All values in the table are calculated. They cover the elastic constant C11 and elastic constant C44 of 7 crystals that contain oxygen and come from PBEsol runs in GPAW.

| crystal | C11 (GPa) | C44 (GPa) |
|---|---|---|
| SiSn3O8 (R-3) | 421 | 100 |
| BaSrTi2O6 (Fm-3m) | 334 | 120 |
| NiO (R-3m) | 328 | 104 |
| Sr2SnPbO6 (Fm-3m) | 276 | 55 |
| AgBiO2 (R-3m) | 122 | 8 |
| BAsO4 (I-4) | 114 | 49 |
| BaTeO4 (I4_1/a) | 100 | 25 |

Crystals with a higher elastic constant C44 tend to have a higher elastic constant C11 as well. Compare BaSrTi2O6 and SiSn3O8: 120 GPa against 100 GPa for the elastic constant C44, but 334 GPa against 421 GPa for the elastic constant C11, so the elastic constant C11 of BaSrTi2O6 is lower despite its higher elastic constant C44. At the top end, SiSn3O8 reaches an elastic constant C11 of 421 GPa, and at the bottom end BaTeO4 has 100 GPa.